## Outward shift of the neighbours and maximum shift of a host atom of aluminium vacancies in crystals that contain nitrogen

Each row is one of 15 aluminium vacancies in crystals that contain nitrogen, and the columns give its outward shift of the neighbours and maximum shift of a host atom as calculated with PBEsol using VASP.

| crystal | crystal structure | defect | mean outward shift of neighbours (Å) | max. shift of a host atom (Å) |
|---|---|---|---|---|
| AlIn2N3 | P3m1 | Al vacancy (site 2 of 2), cell of 35 atoms | 0.52 | 0.598 |
| Al2PN | R3m | Al vacancy (3-fold site), cell of 27 atoms | 0.48 | 0.493 |
| GaAlN2 | C222 | Al vacancy, −1.5% biaxial strain in the (110) plane, cell of 31 atoms | 0.20 | 0.198 |
| Al3BN4 | P-42m | Al vacancy (site 2 of 2), +2.4% biaxial strain in the (001) plane, cell of 31 atoms | 0.19 | 0.209 |
| AlN | rock salt | Al vacancy, +0.8% biaxial strain in the (111) plane, cell of 31 atoms | 0.09 | 0.090 |
| GaAl3N4 | Pmn2_1 | Al vacancy (site 2 of 3), cell of 31 atoms | 0.41 | 0.807 |
| Sc2AlIn2N5 | R3m | Al vacancy, cell of 39 atoms | 0.15 | 0.178 |
| Al4Ga2PN5 | P3m1 | Al vacancy (site 3 of 4), cell of 35 atoms | 0.36 | 0.575 |
| Al3InN4 | P3m1 | Al vacancy (site 2 of 3), cell of 31 atoms | 0.21 | 0.223 |
| Al2GaN3 | P3m1 | Al vacancy (site 2 of 2), cell of 23 atoms | 0.23 | 0.230 |
| Al5GaN6 | P3m1 | Al vacancy (site 5 of 5), cell of 47 atoms | 0.23 | 0.235 |
| ScAlN2 | Cmmm | Al vacancy, +1.6% biaxial strain in the (110) plane, cell of 31 atoms | 0.22 | 0.255 |
| AlGa2N3 | I-4m2 | Al vacancy, cell of 29 atoms | 0.23 | 0.232 |
| AlGaInN3 | P3m1 | Al vacancy (site 1 of 2), cell of 35 atoms | 0.36 | 0.395 |
| AlBSbN | P3m1 | Al vacancy, cell of 35 atoms | 0.41 | 0.407 |

As a rule, the larger the outward shift of the neighbours, the larger the maximum shift of a host atom, though not without exceptions. Not every pair follows this. For the Al vacancy in Al2GaN3 and the Al vacancy in ScAlN2 the outward shift of the neighbours is 0.23 Å and 0.22 Å, and the maximum shift of a host atom is 0.230 Å and 0.255 Å, so the Al vacancy in Al2GaN3 has the larger outward shift of the neighbours but the smaller maximum shift of a host atom. The maximum shift of a host atom ranges from 0.090 Å for the Al vacancy in AlN up to 0.807 Å for the Al vacancy in GaAl3N4.